The values of maximum atomic spin moment and maximum gap near the Fermi level below were calculated, not measured. They cover 9 point defects in crystals that contain aluminium and were obtained with PBE+D3 in GPAW. Structure relaxation was done separately, with PBE.

```
crystal,crystal structure,defect,max. spin moment of an atom (μB),max. gap near the Fermi level (eV)
Al2Ga2As3P,Cm,"Ga-on-As antisite (site 3 of 3), cell of 32 atoms",0.0,0.342
Al2GaInP4,P-42m,"Pb-doped, cell of 32 atoms",0.1,0.889
AlInCdO4,Imma,"Cd-on-In antisite, cell of 28 atoms",0.1,1.014
AlGa2N3,P3m1,"Ga interstitial, cell of 37 atoms",0.2,1.049
GaAlP2,P3m1,"Ga vacancy, cell of 35 atoms",0.1,1.280
Al3InO6,R3,16.7% N,0.3,1.748
Al2S3,Cc,"I-doped, cell of 30 atoms",0.2,1.892
AlGaO3,C2/m,25% Mg,0.1,3.002
Al3GaO6,R3,"Ga vacancy, cell of 39 atoms",0.3,4.266
```

For the maximum gap near the Fermi level, the Ga-on-As antisite in Al2Ga2As3P marks the low end of the table and the Ga vacancy in Al3GaO6 the high end. On the whole, the maximum gap near the Fermi level follows the maximum atomic spin moment upward.

One exception involves the Ga interstitial in AlGa2N3 and AlGaO3 with 25% Mg. Of the two, the Ga interstitial in AlGa2N3 has the larger maximum atomic spin moment, 0.2 μB to 0.1 μB. Its maximum gap near the Fermi level, at 1.049 eV, is smaller than the 3.002 eV of AlGaO3 with 25% Mg. Averaged over the 4 crystals that contain oxygen, the maximum gap near the Fermi level is 2.507 eV. The remaining crystals give 1.090 eV.